What follows is a table of 12 crystals that contain cadmium, each given with its elastic constant C13, Young's modulus, elastic constant C33 and longitudinal speed of sound. None of these figures was measured: they come from calculations with PBEsol+D3, carried out in SIESTA.

| crystal | structure | C13 (GPa) | Young's modulus (GPa) | C33 (GPa) | longitudinal speed of sound (km/s) |
|---|---|---|---|---|---|
| CdZnS2 | P3m1 | 56.9 | 64 | 135.0 | 4.83 |
| CdZnS2 | R3m | 57.3 | 64 | 131.4 | 4.83 |
| ZnCdSe2 | P3m1 | 48.4 | 46 | 109.3 | 3.91 |
| ZnCdSe2 | R3m | 47.6 | 46 | 103.1 | 3.91 |
| MgCd3Se2S2 | P3m1 | 50.8 | 36 | 93.5 | 4.11 |
| MgCdS2 | R3m | 45.6 | 45 | 91.7 | 4.87 |
| CdHgSeS | P3m1 | 57.3 | 39 | 89.6 | 3.62 |
| ZnCdTe2 | P3m1 | 36.9 | 44 | 89.0 | 3.53 |
| ZnCdTe2 | R3m | 37.2 | 46 | 85.4 | 3.57 |
| MgCdSe2 | R3m | 39.5 | 38 | 76.5 | 3.96 |
| MgCdTe2 | R3m | 30.2 | 32 | 61.5 | 3.42 |
| Cd2HgTe2Se | I-4m2 | 46.5 | 35 | 58.7 | 3.21 |

Of all the entries, MgCdS2 shows the highest longitudinal speed of sound and Cd2HgTe2Se the lowest: 4.87 km/s against 3.21 km/s. There is a general tendency for the elastic constant C33 to be higher where the longitudinal speed of sound is higher.

The tendency does not hold everywhere. For MgCdS2, the longitudinal speed of sound is 4.87 km/s, above the 3.91 km/s of ZnCdSe2 (P3m1), but the elastic constant C33 of MgCdS2, 91.7 GPa, is lower than that of ZnCdSe2 (P3m1), 109.3 GPa. Replacing one element by its heavier neighbours in the same group lowers the longitudinal speed of sound each time: MgCdS2 4.87 km/s, MgCdSe2 3.96 km/s, MgCdTe2 3.42 km/s.